Crystals of space group P3m1: longitudinal speed of sound and elastic constant C33

8 crystals of space group P3m1, each with its longitudinal speed of sound and elastic constant C33. The numbers come from my r2SCAN calculations in the unnamed code.

```
crystal     longitudinal speed of sound (km/s)  C33 (GPa)
TiVCN                                      9.4     651.97
TiAl2W3C2                                  5.8     345.13
ZrTa2SiC4                                  5.8     259.09
Zr3HfAl2C2                                 6.5     248.73
In3AsPN                                    4.5     148.73
Al2InAs2P                                  5.6     145.32
Hg4SeS3                                    3.1      87.82
MgHgTeSe                                   3.3      67.86
```

The longitudinal speed of sound is highest for TiVCN, with 9.4 km/s, and lowest for Hg4SeS3, with 3.1 km/s. Crystals with a higher elastic constant C33 mostly have a higher longitudinal speed of sound too. Compare TiAl2W3C2 and Zr3HfAl2C2. The elastic constant C33 of TiAl2W3C2 is higher (345.13 GPa against 248.73 GPa), but its longitudinal speed of sound, 5.8 km/s, is lower than that of Zr3HfAl2C2, 6.5 km/s. Averaged over the 4 crystals that contain carbon, the longitudinal speed of sound is 6.9 km/s. For the others it is 4.1 km/s.